# Computed substitution energy, distance to the site's neighbours and change in volume per atom for a set of sulfur-doped crystals

Calculated values of substitution energy, distance to the site's neighbours and change in volume per atom are reported here for 12 sulfur-doped crystals. They were obtained with UPET at the PET-MAD-S 1.6 level.

```
crystal     crystal structure                     defect  substitution energy (eV)  mean distance to neighbours (Å)  change in volume (%)
SiC                    P6_3mc  S-doped, cell of 32 atoms                     2.137                           2.2209                   3.0
InBr                     Cmcm  S-doped, cell of 24 atoms                     0.925                           2.8707                  -3.7
ZrRuP                    Pnma  S-doped, cell of 24 atoms                     0.660                           2.6248                  -0.3
PdTe                NiAs type  S-doped, cell of 32 atoms                     0.559                           2.7037                  -1.4
Cu4BrCl3                 P3m1  S-doped, cell of 32 atoms                     0.260                           2.1685                   0.1
CuCl              zinc blende  S-doped, cell of 32 atoms                     0.174                           2.1619                  -0.1
Ti2P                    P-62m  S-doped, cell of 27 atoms                     0.063                           2.6105                  -0.5
InAlSb2                   R3m  S-doped, cell of 28 atoms                    -0.256                           2.6141                  -1.9
AlIn3As2P2               Cmm2  S-doped, cell of 32 atoms                    -0.550                           2.6067                  -0.4
AlP               zinc blende  S-doped, cell of 54 atoms                    -0.737                           2.4397                  -0.1
Ga2PN                    P3m1  S-doped, cell of 36 atoms                    -0.998                           2.3449                   0.0
Al4PN3                   P3m1  S-doped, cell of 32 atoms                    -1.385                           2.2923                   0.1
```

There is a general tendency for the distance to the site's neighbours to decrease as the change in volume per atom increases. A comparison of S-doped Al4PN3 and S-doped CuCl runs against this tendency. S-doped Al4PN3 has the larger change in volume per atom of the two (0.1 % against -0.1 %), while its distance to the site's neighbours (2.2923 Å) is larger than that of S-doped CuCl (2.1619 Å). A mean distance to the site's neighbours of 2.6972 Å is found for the 3 crystals that contain indium, and a mean of 2.3964 Å for all others. The distance to the site's neighbours ranges from 2.1619 Å for S-doped CuCl to 2.8707 Å for S-doped InBr.